Density of states near the Fermi level and mean nearest-neighbour distance of crystals of space group P-6m2

Here we list 9 crystals of space group P-6m2 together with their density of states near the Fermi level and mean nearest-neighbour distance. The values are results of OFR2 calculations that we run in VASP.

```
crystal    DOS within 0.2 eV of the Fermi level (states/eV per atom)  mean nearest-neighbour distance (Å)
Ba2Cu2AsP                                                       0.13                                2.730
PtRu5                                                           0.92                                2.619
AlRu5                                                           0.74                                2.617
CuRu5                                                           0.85                                2.605
NiRu5                                                           0.96                                2.583
Ca2Cu2AsP                                                       0.13                                2.578
Zr5C2N3                                                         0.49                                2.324
Nb5C2N3                                                         0.45                                2.228
Ti5C2N3                                                         0.80                                2.155
```

In this table, mean nearest-neighbour distance and density of states near the Fermi level show no clear relation. Compare NiRu5 and Ca2Cu2AsP: almost equal in mean nearest-neighbour distance (2.583 Å, 2.578 Å), they part clearly in density of states near the Fermi level (0.96 states/eV per atom, 0.13 states/eV per atom).